The density of states near the Fermi level and volume per atom of 12 crystals that contain carbon were determined by PBEsol calculations in VASP and are presented below.

```
crystal      structure  DOS within 0.2 eV of the Fermi level (states/eV per atom)  volume per atom (Å³)
VCr5C4           P-3m1                                                      0.886                   9.5
Ta4CN3           Pm-3m                                                      0.419                  10.6
Mg2Co3Cu3C2      P-4m2                                                      0.597                  11.0
WSi2C3           I-4m2                                                      0.543                  11.2
Ti5AlSiC3          R3m                                                      0.332                  12.5
NbSnC2           P-3m1                                                      0.214                  14.3
TaGaGeC           P3m1                                                      0.378                  15.8
NbPbC2           P-3m1                                                      0.368                  16.4
Zr4HgGeC2        P-6m2                                                      0.479                  16.9
BaPd2CS           P4mm                                                      0.334                  17.8
Si9C               R3m                                                      0.071                  18.1
Ga2InTl3C3       P-62m                                                      0.296                  18.7
```

- Among the crystals considered, Ga2InTl3C3 has the largest volume per atom (18.7 Å³), while VCr5C4 has the smallest (9.5 Å³).
- In general, the density of states near the Fermi level is lower where the volume per atom is larger, although the relation is not strict.
- One departure from the trend concerns Zr4HgGeC2 and Ti5AlSiC3: the volume per atom of Zr4HgGeC2 is larger (16.9 Å³ versus 12.5 Å³), yet its density of states near the Fermi level (0.479 states/eV per atom) is higher than that of Ti5AlSiC3 (0.332 states/eV per atom).